Crystals of space group R3m that contain iridium: formation energy and lattice parameter a

For 6 crystals of space group R3m that contain iridium, formation energy and lattice parameter a were calculated with r2SCAN in VASP 6.6.1 and are tabulated below. Mean atomic masses derive from the chemical formulas, not from the calculations.

| crystal | formation energy (eV/atom) | a (Å) | mean atomic mass (u) |
|---|---|---|---|
| La2CeIr9 | -0.621 | 5.359 | 179 |
| Co2Ni2IrSi10 | -0.433 | 3.802 | 47 |
| TiTaNb2Ir8 | -0.313 | 5.132 | 163 |
| LaCe2Ir9 | -0.640 | 5.317 | 179 |
| IrHS2 | -0.368 | 3.627 | 64 |
| AlCu2Ir | -0.269 | 4.120 | 87 |

La2CeIr9 has the largest lattice parameter a (5.359 Å), IrHS2 the smallest (3.627 Å). Lattice parameter a and mean atomic mass tend to increase together across the table. Compared with IrHS2, Co2Ni2IrSi10 has a larger lattice parameter a, 3.802 Å against 3.627 Å, but a lower mean atomic mass, 47 u against 64 u.